Below are calculated volume per atom, elastic constant C11, elastic constant C33 and density for 12 crystals of space group P-3m1 that contain palladium. The method throughout is MACE-MPA-0, and the code is MACE.

\begin{tabular}{lrrrr}
\hline
crystal & volume per atom (Å³) & C11 (GPa) & C33 (GPa) & density (g/cm³) \\
\hline
Ni5Pd & 11.815 & 312.7 & 318 & 9.37 \\
Fe5Pd & 12.635 & 212.2 & 222 & 8.45 \\
CoCuPd & 13.093 & 275.9 & 302 & 9.68 \\
Cr2PdRuP4 & 13.169 & 210.3 & 279 & 6.86 \\
NiPd & 13.380 & 258.0 & 259 & 10.25 \\
AlPd2Si2 & 15.639 & 150.7 & 143 & 6.29 \\
CoCu2Pd3Sn6 & 19.663 & 113.4 & 149 & 8.57 \\
CuPdSn2 & 20.084 & 100.7 & 143 & 8.42 \\
NiAu2PdSn4 & 21.282 & 112.1 & 162 & 10.08 \\
NiPdBi2 & 21.427 & 116.7 & 115 & 11.30 \\
Au2PdSn3 & 22.697 & 99.4 & 137 & 10.44 \\
Au3PdSn4 & 22.974 & 97.6 & 132 & 10.59 \\
\hline
\end{tabular}

Of all the entries, Ni5Pd has the highest elastic constant C33, at 318 GPa, and NiPdBi2 has the lowest, at 115 GPa. Crystals with a higher elastic constant C33 tend to have a smaller volume per atom, though this is a tendency and not a strict rule. Take NiAu2PdSn4 (elastic constant C33 162 GPa, volume per atom 21.282 Å³) and AlPd2Si2 (elastic constant C33 143 GPa, volume per atom 15.639 Å³). The first has the higher elastic constant C33, but its volume per atom is larger, which goes against the trend. Cr2PdRuP4 and Fe5Pd likewise do not follow the tendency. Although Cr2PdRuP4 has the higher elastic constant C33 of the two (279 GPa versus 222 GPa), Cr2PdRuP4 has a larger volume per atom, with 13.169 Å³ versus 12.635 Å³ for Fe5Pd. For the 5 entries that contain tin, the mean elastic constant C33 comes to 145 GPa. For all other entries it is 234 GPa.